The table below lists the formation energy and mean nearest-neighbour distance of 12 crystals of space group P1, calculated at the PBEsol level with GPAW. The mean atomic mass is derived from the formula, not from the calculations.

```
crystal	formation energy (eV/atom)	mean nearest-neighbour distance (Å)	mean atomic mass (u)
AlGaIn2S6	-0.7067	2.286	52
TiSiGe2N4O2	-1.1488	1.749	31
LiZnPTe3Se	-0.2591	2.417	81
Li2HgSiTeSe3	-0.6267	2.426	76
Si6Ge5C	0.1236	2.190	45
Al3Ga2InAs6	-0.3457	2.469	65
Ge2SnTe3	-0.1500	2.862	108
SiO2	-2.7358	1.631	20
Al2Ga3InSb3As3	-0.1916	2.539	81
Ti2SiGeN4O2	-1.4528	1.756	28
Si5GeSn2	0.1022	2.414	56
Ba2AsPBr2	-1.0071	2.785	90
```

At the top of the range for mean nearest-neighbour distance is Ge2SnTe3, with 2.862 Å. At the bottom is SiO2, with 1.631 Å. Crystals whose mean atomic mass is higher mostly show a larger mean nearest-neighbour distance as well. This does not hold for every pair. LiZnPTe3Se has the higher mean atomic mass (81 u against 65 u for Al3Ga2InAs6), yet its mean nearest-neighbour distance is smaller: 2.417 Å against 2.469 Å.